# Log entry: effective hole mass and effective electron mass of crystals that contain phosphorus

For 10 crystals that contain phosphorus I ran PW91 calculations in SIESTA 5.4.2 to get the effective hole mass and effective electron mass. The values are in the table. All geometries come from an earlier relaxation with PBEsol. The mean atomic mass is not a result of the calculations. It follows from the formula.

```json
[
  {"crystal": "AlB2PN2", "structure": "Cm", "mean atomic mass (u)": 18, "hole mass (mₑ)": 0.51, "electron mass (mₑ)": 0.71},
  {"crystal": "Al5GaP6", "structure": "P3m1", "mean atomic mass (u)": 33, "hole mass (mₑ)": 0.40, "electron mass (mₑ)": 0.36},
  {"crystal": "Ca4P2O", "structure": "I4/mmm", "mean atomic mass (u)": 34, "hole mass (mₑ)": 0.52, "electron mass (mₑ)": 0.27},
  {"crystal": "B5SbAs2P2", "structure": "I-4m2", "mean atomic mass (u)": 39, "hole mass (mₑ)": 0.26, "electron mass (mₑ)": 0.35},
  {"crystal": "Ca4AsPO", "structure": "I4mm", "mean atomic mass (u)": 40, "hole mass (mₑ)": 0.38, "electron mass (mₑ)": 0.27},
  {"crystal": "K4BiPCl12", "structure": "R-3m", "mean atomic mass (u)": 46, "hole mass (mₑ)": 2.03, "electron mass (mₑ)": 1.34},
  {"crystal": "AlGa4AsP4", "structure": "Imm2", "mean atomic mass (u)": 50, "hole mass (mₑ)": 0.22, "electron mass (mₑ)": 0.32},
  {"crystal": "AlGa2AsP2", "structure": "P3m1", "mean atomic mass (u)": 51, "hole mass (mₑ)": 0.19, "electron mass (mₑ)": 0.38},
  {"crystal": "AlInP2", "structure": "R3m", "mean atomic mass (u)": 51, "hole mass (mₑ)": 0.27, "electron mass (mₑ)": 0.32},
  {"crystal": "Ga5SbAs2P2", "structure": "I-4m2", "mean atomic mass (u)": 68, "hole mass (mₑ)": 0.11, "electron mass (mₑ)": 0.05}
]
```

The effective hole mass runs from 0.11 mₑ for Ga5SbAs2P2 up to 2.03 mₑ for K4BiPCl12. The effective hole mass and the mean atomic mass tend to move in opposite directions in this table, although a few rows break the pattern. K4BiPCl12 and Al5GaP6 do not fit the trend: effective hole mass 2.03 mₑ against 0.40 mₑ, yet mean atomic mass 46 u against 33 u, so the mean atomic mass of K4BiPCl12 is higher. Mean effective hole mass: 0.23 mₑ over the 5 crystals that contain arsenic, 0.75 mₑ over all others.